Calculated values (HSE06, VASP 6.6.1) of the net spin moments per atom are tabulated for 10 crystals of space group P-3m1. The calculations used structures previously relaxed with rev-vdW-DF2. Mean atomic masses are taken from the formulas, not from the calculations.

| crystal | net moment per atom (μB) | mean atomic mass (u) |
|---|---|---|
| ReWTe4 | 0.167 | 147 |
| TiPtTe2Se2 | 0.026 | 109 |
| V2Ge2Te5 | 0.453 | 98 |
| Hf2VSe6 | 0.111 | 98 |
| HfVSe2S2 | 0.168 | 75 |
| ZrVSe2S2 | 0.168 | 61 |
| VSn2S6 | 0.111 | 53 |
| CoH2O2 | 0.600 | 19 |
| FeH2O2 | 0.800 | 18 |
| MnH2O2 | 1.000 | 18 |

As a rule, the net spin moment per atom falls as the mean atomic mass rises in this table. Against the tendency, the net spin moment per atom of V2Ge2Te5 is larger than that of VSn2S6 (0.453 μB against 0.111 μB), although V2Ge2Te5 has the higher mean atomic mass (98 u against 53 u). MnH2O2 has the largest net spin moment per atom (1.000 μB) and TiPtTe2Se2 the smallest net spin moment per atom (0.026 μB). A mean net spin moment per atom of 0.800 μB is found for the 3 crystals that contain oxygen, against 0.172 μB for the rest.